Debye temperature, band gap and elastic constant C12 of crystals that contain sulfur

LDA calculations in GPAW supplied the Debye temperature, band gap and elastic constant C12 of the 6 crystals that contain sulfur in the following table.

| crystal | structure | elastic Debye temperature (K) | band gap (eV) | C12 (GPa) |
|---|---|---|---|---|
| MgHgS2 | P3m1 | 209.49 | 0.76 | 56.2 |
| CdS | wurtzite | 223.23 | 1.02 | 59.2 |
| NaYS2 | R-3m | 378.54 | 2.01 | 31.9 |
| Ba2SnS3 | P-3m1 | 259.04 | 1.32 | 30.8 |
| CdHgS2 | P-4m2 | 190.25 | 0.16 | 44.9 |
| ScRhS | half-Heusler | 327.55 | 0.00 | 127.7 |

Sorting the table by elastic constant C12 shows the band gap decreasing for the most part. The tendency fails for CdS relative to CdHgS2: the elastic constant C12 is higher for CdS (59.2 GPa, as against 44.9 GPa), whereas the band gap is larger (1.02 eV, as against 0.16 eV).